The table below summarises the shear modulus and volume per atom of 9 crystals of space group R-3m that contain germanium. All values were obtained from r2SCAN calculations performed in the unnamed code.

```
crystal   shear modulus (GPa)  volume per atom (Å³)
FeCoRuGe                   91                12.493
TiTaGe2                    60                17.549
ZrTaGe2                    67                19.065
Ge2SeS3                    35                20.483
Cu4GeTe5                   31                21.412
Pt4GeTe5                   44                22.026
Mn4GeTe5                   32                25.556
GeSn4Te5                   33                31.129
GePb4Te5                   29                33.164
```

In broad terms, the volume per atom tends to be smaller where the shear modulus is higher. GeSn4Te5 and Cu4GeTe5 run counter to this tendency. The shear modulus of GeSn4Te5 (33 GPa) exceeds that of Cu4GeTe5 (31 GPa), whereas the volume per atom of GeSn4Te5 (31.129 Å³) is larger than that of Cu4GeTe5 (21.412 Å³).